The effective electron mass and effective hole mass of 8 sheets that contain gallium were calculated with LDA in GPAW 26.7.0, and the results are collected in the following table. All values refer to crystal structures that had been relaxed with r2SCAN+D3(BJ) in an earlier step.

```
crystal	form	electron mass (mₑ)	hole mass (mₑ)
GaInSe2	2 layers	0.14	2.732
GaSe	single layer	0.14	2.636
Ga4Se3S	2 layers	0.16	2.504
Ga2SeS	3 layers	0.17	3.110
Ga4TeSeS2	single layer	0.18	0.196
GaInS2	single layer	0.21	3.329
GaTe	single layer	0.27	0.335
GaS	single layer	0.55	3.049
```

Effective hole mass and effective electron mass do not appear to be related in any clear way here. The 5 crystals that contain selenium have a mean effective electron mass of 0.16 mₑ, compared with 0.34 mₑ for the others.